For 13 crystals of space group P-3m1 that contain sulfur I calculated the volume per atom and minimum direct gap with r2SCAN, running the calculations in the unnamed code. The results are in the table that follows. The mean atomic mass is not a result of the calculations. It follows from the formula.

```
crystal,mean atomic mass (u),volume per atom (Å³),minimum direct gap (eV)
Cd3SeS2,80.1,21.155,1.0
SnPb2S3,104.9,25.959,0.3
MgCdS2,50.2,19.164,2.1
Mg2PbSe2S,74.3,22.385,2.2
MgPb2S3,89.1,23.590,1.3
La2S3,74.8,26.923,2.7
Cd2SnS3,73.3,21.683,1.2
In2S3,65.2,23.608,1.5
Pb3Te2S,151.5,31.903,1.0
Ba2MgS3,65.9,27.395,2.8
CaCu2S2,46.3,17.090,1.6
MgPb2SeS2,97.0,24.474,1.2
Ca2SF2,30.0,17.262,4.1
```

- The volume per atom ranges from 17.090 Å³ for CaCu2S2 to 31.903 Å³ for Pb3Te2S.
- Crystals with a larger volume per atom mostly have a higher mean atomic mass as well.
- Ba2MgS3 and MgPb2S3 go against this: with 27.395 Å³ against 23.590 Å³, Ba2MgS3 has the larger volume per atom, while its mean atomic mass (65.9 u) is lower than that of MgPb2S3 (89.1 u).
- The 5 crystals that contain lead have a mean volume per atom of 25.662 Å³, the others one of 21.785 Å³.